**Exercise: comparing densities across crystals that contain molybdenum**

Using r2SCAN+D3(BJ) as implemented in the unnamed code, the densities were calculated for 6 crystals that contain molybdenum. The results are shown below. No calculation is needed for the mean atomic mass, which is determined by the formula alone.

| crystal | structure | mean atomic mass (u) | density (g/cm³) |
|---|---|---|---|
| WMoS4 | P-3m1 | 68 | 6.3 |
| Nb2W2MoS10 | Cm | 65 | 5.9 |
| NbAl4Mo | P2 | 49 | 5.2 |
| HfMo3N4 | I4/mmm | 65 | 10.5 |
| Hf2WMoSe3S5 | Pm | 86 | 6.8 |
| MoSiC2 | P6_3mc | 37 | 5.3 |

The density ranges from 5.2 g/cm³ for NbAl4Mo up to 10.5 g/cm³ for HfMo3N4. Crystals with a higher mean atomic mass mostly have a higher density as well. Not every pair follows this. Although WMoS4 has a higher mean atomic mass than HfMo3N4 (68 u against 65 u), its density is lower (6.3 g/cm³ against 10.5 g/cm³). The lower density of WMoS4 comes from its volume per atom of 17.9 Å³, against 10.4 Å³ for HfMo3N4. This holds even though its atoms are heavier on average.